Each row of the table belongs to one of 10 crystals of space group P3m1 and gives elastic constant C12, minimum optical phonon frequency and elastic constant C44, calculated with MACE-MPA-0 in MACE 0.3.16.

```
crystal,C12 (GPa),min. optical phonon at Γ (cm⁻¹),C44 (GPa)
Co2NiRh,161,101,77
MnCoNi,105,86,47
SiGe7,50,58,40
GaInBN3,727,60,36
TiAlAg,82,74,28
YZr2Ti,61,22,27
In2BAsP2,75,40,16
Si3Sn13,37,14,11
MgCd2GeO4,72,32,3
InAuSe2,51,24,1
```

Looking at the minimum optical phonon frequency alone, the range runs from 14 cm⁻¹ for Si3Sn13 to 101 cm⁻¹ for Co2NiRh. As a rule, a higher minimum optical phonon frequency goes with a higher elastic constant C44 in this table.

TiAlAg runs against this: its minimum optical phonon frequency is higher than that of SiGe7 (74 cm⁻¹ against 58 cm⁻¹), yet its elastic constant C44, 28 GPa, is lower than the 40 GPa of SiGe7. MgCd2GeO4 and YZr2Ti also go against the tendency. The minimum optical phonon frequency of MgCd2GeO4 is higher, 32 cm⁻¹ compared with 22 cm⁻¹, but the elastic constant C44 of MgCd2GeO4 is lower, 3 GPa compared with 27 GPa. Whether every crystal here can actually be made is not shown by these calculations. Some are known only on paper.